Listed below are 6 point defects in crystals that contain aluminium together with their maximum atomic spin moment, gap between filled and empty levels and defect formation energy, as calculated in VASP 6.6.1 at the r2SCAN level.

| crystal | crystal structure | defect | max. spin moment of an atom (μB) | gap between filled and empty levels (eV) | defect formation energy (eV) |
|---|---|---|---|---|---|
| AlP | Pa-3 | P vacancy, cell of 31 atoms | 0.06 | 0.00 | 2.5 |
| AlGaBAs3 | P3m1 | Ga vacancy, cell of 23 atoms | 0.32 | 0.00 | 3.1 |
| ZnAl2Se4 | I-4 | Zn vacancy, cell of 34 atoms | 0.23 | 0.00 | 3.7 |
| Al5As2P3 | I-4m2 | Al-on-P antisite (site 1 of 2), cell of 50 atoms | 0.18 | 0.42 | 4.6 |
| Al5SbAs2P2 | Imm2 | P vacancy (site 2 of 2), cell of 29 atoms | 0.05 | 0.19 | 4.7 |
| Al3GaO6 | Cm | Al vacancy (site 1 of 3), cell of 29 atoms | 0.64 | 0.45 | 13.3 |

The defect formation energy and the gap between filled and empty levels tend to rise together: a higher defect formation energy mostly goes with a larger gap between filled and empty levels. One case running against this is the P vacancy in Al5SbAs2P2, whose defect formation energy (4.7 eV) exceeds that of the Al-on-P antisite in Al5As2P3 (4.6 eV) while its gap between filled and empty levels (0.19 eV) is smaller than that of the Al-on-P antisite in Al5As2P3 (0.42 eV).

The defects are neutral, and their energies refer to atoms exchanged with the pure elements.